### Crystals of space group P4/mmm that contain silicon compared by formation energy and volume per atom

The table lists formation energy and volume per atom for 8 crystals of space group P4/mmm that contain silicon, calculated with PBE in VASP 6.6.1. The mean atomic mass is not a calculated result but follows from the formula.

| crystal | formation energy (eV/atom) | volume per atom (Å³) | mean atomic mass (u) |
|---|---|---|---|
| TiSiPb2O6 | -2.073 | 11.482 | 58.63 |
| Si3GeO8 | -1.374 | 8.355 | 23.74 |
| Fe2Si5 | -0.261 | 13.220 | 36.02 |
| SiTeH2 | 0.272 | 15.980 | 39.43 |
| Co2PdRuSi8 | -0.367 | 14.194 | 45.84 |
| SiH2S | 0.198 | 12.515 | 15.54 |
| PdPtSi2 | -0.246 | 14.514 | 89.42 |
| AlNi6Si | -0.449 | 11.059 | 50.90 |

Of all entries, SiTeH2 reaches the largest volume per atom, 15.980 Å³, while Si3GeO8 has the smallest volume per atom, 8.355 Å³. In this table, a higher formation energy usually comes with a larger volume per atom. An exception: SiH2S has a higher formation energy than Co2PdRuSi8 (0.198 eV/atom against -0.367 eV/atom), yet its volume per atom is smaller (12.515 Å³ against 14.194 Å³).